The table holds 15 crystals of two elements. It lists their volume per atom and density. SevenNet was used to compute these with SevenNet-l3i5. Unlike the other values, the mean atomic mass is not computed. It comes from the formula alone.

```
crystal    structure  volume per atom (Å³)  density (g/cm³)  mean atomic mass (u)
CO2           P6_222                 8.373              2.9                  14.7
Cr2C           P-3m1                 9.882              6.5                  38.7
MnCo3         P4/mmm                10.181              9.4                  57.9
TaO2            Pa-3                10.960             10.8                  71.0
NiCu           P-3m1                11.264              9.0                  61.1
Ti2N        I4_1/amd                12.761              4.8                  36.6
FeW3           Fm-3m                15.276             16.5                 151.8
PdPt          P4/mmm                15.535             16.1                 150.8
PtGe           P2_13                16.477             13.5                 133.9
Si7C              Cm                17.668              2.5                  26.1
PtGe2       fluorite                18.371             10.3                 113.4
RuSb2           Pnnm                21.867              8.7                 114.9
SiGe3           P3m1                22.867              4.5                  61.5
SiSn     zinc blende                27.944              4.4                  73.4
LaTe       rock salt                34.198              6.5                 133.3
```

The density mostly grows with the mean atomic mass. A few crystals may break this pattern. An exception: SiSn has a mean atomic mass of 73.4 u, above the 57.9 u of MnCo3. Its density, 4.4 g/cm³, is lower than the 9.4 g/cm³ of MnCo3. Compare SiSn with MnCo3. Each atom of SiSn occupies 27.944 Å³. Each atom of MnCo3 occupies 10.181 Å³. This difference more than makes up for the heavier atoms of SiSn. It is the reason SiSn is less dense. Another exception follows from LaTe and TaO2. For LaTe, the mean atomic mass is 133.3 u. For TaO2, it is 71.0 u. So LaTe has the higher mean atomic mass. The density of LaTe, however, is lower: 6.5 g/cm³ against 10.8 g/cm³. The atoms of LaTe are heavier than those of TaO2. Yet LaTe is the less dense of the two. Its atoms take up more room, with 34.198 Å³ per atom against 10.960 Å³. Density is the mean atomic mass over the volume per atom. So the larger volume explains the result. The mean atomic mass hardly differs between PtGe and LaTe. It is 133.9 u and 133.3 u. The density is clearly different, at 13.5 g/cm³ and 6.5 g/cm³.